# Computed maximum atomic spin moment and gap between filled and empty levels for point defects in crystals that contain strontium

This table covers 11 point defects in crystals that contain strontium. It shows the maximum atomic spin moment and gap between filled and empty levels of each. The values were computed with HSE06, using the unnamed plane-wave code. Before these calculations, the structures had been relaxed with r2SCAN.

| crystal | crystal structure | defect | max. spin moment of an atom (μB) | gap between filled and empty levels (eV) |
|---|---|---|---|---|
| Sr2NiTeO6 | I4/m | Ca-doped, cell of 50 atoms | 1.730 | 3.709 |
| SrCl2 | fluorite | H interstitial, cell of 25 atoms | 0.845 | 5.025 |
| SrHfO3 | Pnma | Hf vacancy, cell of 39 atoms | 0.728 | 0.687 |
| Sr2ZnMoO6 | I4/m | O vacancy (6-fold site), cell of 29 atoms | 0.508 | 0.481 |
| SrO2 | Cmcm | La-doped, cell of 36 atoms | 0.502 | 3.111 |
| SrTiO3 | I4/mcm | As-doped, cell of 40 atoms | 0.424 | 0.000 |
| SrGa2Te2Se2 | Cccm | Sb-doped, cell of 28 atoms | 0.327 | 1.040 |
| SrTa2O6 | P4/mmm | Ta vacancy, cell of 35 atoms | 0.307 | 2.699 |
| Sr2NbAlO6 | Fm-3m | Zn-doped, cell of 40 atoms | 0.149 | 0.000 |
| Sr3V2O8 | R-3m | Sc-doped, cell of 52 atoms | 0.133 | 0.000 |
| Sr2As | I4/mmm | Sr vacancy (9-fold site), cell of 29 atoms | 0.061 | 0.000 |

Crystals with a larger maximum atomic spin moment mostly have a larger gap between filled and empty levels as well. This is a tendency, not a strict rule. The O vacancy in Sr2ZnMoO6 and the Ta vacancy in SrTa2O6 go against this tendency. The O vacancy in Sr2ZnMoO6 has the larger maximum atomic spin moment, 0.508 μB against 0.307 μB. Yet its gap between filled and empty levels is smaller, 0.481 eV against 2.699 eV.